Each row is one of 12 crystals of space group F-43m that contain platinum. The columns give transverse speed of sound and formation energy. Every value was calculated with PBEsol, using VASP.

| crystal | transverse speed of sound (km/s) | formation energy (eV/atom) |
|---|---|---|
| Be5Pt | 4.7 | −0.4807 |
| TiCu4Pt | 2.6 | −0.2826 |
| LiTiFePt | 2.3 | −0.3660 |
| LiMgPtSn | 2.3 | −0.6907 |
| AlAgPtRu | 2.1 | −0.1493 |
| LiGaInPt | 1.6 | −0.5475 |
| LiAlPtSn | 1.6 | −0.5552 |
| RbKPtCl6 | 1.5 | −1.2919 |
| LiInPtSn | 1.5 | −0.4672 |
| CsRbPtCl6 | 1.3 | −1.3228 |
| RbKPtI6 | 1.0 | −0.9696 |
| CsRbPtI6 | 1.0 | −1.0157 |

A mean transverse speed of sound of 1.2 km/s holds for the 4 crystals that contain rubidium. The remaining ones average 2.3 km/s. Sorting by formation energy roughly sorts by transverse speed of sound too. The crystals with a higher formation energy mostly show a higher transverse speed of sound. The trend fails for AlAgPtRu and Be5Pt. By formation energy, AlAgPtRu is ahead: −0.1493 eV/atom against −0.4807 eV/atom. By transverse speed of sound, the result is lower for AlAgPtRu: 2.1 km/s against 4.7 km/s.